Calculated maximum atomic spin moment, volume per atom and formation energy for crystals that contain germanium

Using VASP with PBE, the maximum atomic spin moment, volume per atom and formation energy were calculated for 6 crystals that contain germanium. The table below shows what came out. The mean atomic mass is not a result of the calculations. It follows directly from the chemical formula.

```
crystal               max. spin moment of an atom (μB)  volume per atom (Å³)  formation energy (eV/atom)  mean atomic mass (u)
V6Ni16Si6Ge (Fm-3m)                                1.0                 11.73                       -0.43                 51.24
La2VGe6 (C2/m)                                     1.3                 21.65                       -0.50                 84.95
Be6Ni7Ge2 (Fd-3m)                                  0.0                 10.13                       -0.37                 40.68
Mn16Cr6SiGe6 (Fm-3m)                               3.2                 13.43                        0.07                 57.06
Al5Fe2Ge5 (Cmcm)                                   0.9                 16.06                       -0.02                 50.81
Sc10FeGe6Sn (P-31m)                                2.1                 19.71                       -0.63                 58.88
```

The crystal with the largest maximum atomic spin moment is Mn16Cr6SiGe6 (3.2 μB), and the one with the smallest maximum atomic spin moment is Be6Ni7Ge2 (0.0 μB). There is a tendency in the table: where the mean atomic mass is higher, the maximum atomic spin moment is usually larger as well. It is a tendency, not a strict law, so some crystals may not follow it. One exception is given by La2VGe6 and Mn16Cr6SiGe6, with values of mean atomic mass of 84.95 u and 57.06 u and values of maximum atomic spin moment of 1.3 μB and 3.2 μB. Here the crystal with the higher mean atomic mass, La2VGe6, has the smaller maximum atomic spin moment.